The table below lists the gap between filled and empty levels and maximum atomic spin moment of 11 point defects in crystals that contain oxygen, as calculated with PBE+D3(BJ) in GPAW.

```
crystal    crystal structure                                                                  defect  gap between filled and empty levels (eV)  max. spin moment of an atom (μB)
SbOF                    Pnma                                              Se-doped, cell of 24 atoms                                      0.29                             0.276
NiO2                   P-3m1  Ni vacancy, −0.5% biaxial strain in the (0001) plane, cell of 26 atoms                                      0.04                             0.330
InBrO                   Pmmn                                                                   25% S                                      0.14                             0.446
CrO3                    Ama2                                              Cl-doped, cell of 32 atoms                                      0.84                             0.877
CdMoTeO6             P-42_1m                                              Cu-doped, cell of 36 atoms                                      0.36                             0.626
CrAlCl2O2               Pmm2                                                                   25% N                                      0.00                             2.396
Ge2CO2                 I-4m2                                            Ge vacancy, cell of 24 atoms                                      0.09                             0.422
ZrSnO4                 P-3m1                                               P-doped, cell of 24 atoms                                      0.00                             0.239
MgZnO2                  Pmma                                              Mn-doped, cell of 32 atoms                                      0.00                             4.231
CdH2O2                 P-3m1                                                                  25% Ag                                      0.00                             0.454
HfSnO4                 P-3m1                                               P-doped, cell of 24 atoms                                      0.00                             0.239
```

No consistent relation between the gap between filled and empty levels and the maximum atomic spin moment can be seen in these data.